Mean nearest-neighbour distance and net spin moment per atom for a set of crystals of 5 elements

For 7 crystals of 5 elements, mean nearest-neighbour distance and net spin moment per atom were calculated with r2SCAN using VASP 6.6.1. The results are given below.

| crystal | structure | mean nearest-neighbour distance (Å) | net moment per atom (μB) |
|---|---|---|---|
| ZrHfCoNi3Si4 | P2 | 2.37 | 0.14 |
| BaSrHfVO6 | F-43m | 2.13 | 0.10 |
| LaTiRuSnO6 | F-43m | 2.11 | 0.10 |
| HfIn2Cu2SnO8 | Imm2 | 2.04 | 0.02 |
| HfGa2Cu2SnO8 | Imm2 | 2.00 | 0.03 |
| HfAl2Cu2SnO8 | Imm2 | 1.96 | 0.03 |
| TiNbSiGeO8 | I-4m2 | 1.75 | 0.08 |

Of all entries, ZrHfCoNi3Si4 shows the largest net spin moment per atom (0.14 μB) and HfIn2Cu2SnO8 the smallest (0.02 μB). Crystals with a larger mean nearest-neighbour distance tend to have a larger net spin moment per atom as well. The tendency does not hold for HfIn2Cu2SnO8 compared with TiNbSiGeO8. With mean nearest-neighbour distance values of 2.04 Å and 1.75 Å, their net spin moments per atom are 0.02 μB and 0.08 μB, so the net spin moment per atom of HfIn2Cu2SnO8 is smaller. Of the crystals listed, 3 contain copper. Their mean net spin moment per atom is 0.03 μB, against 0.11 μB for the others.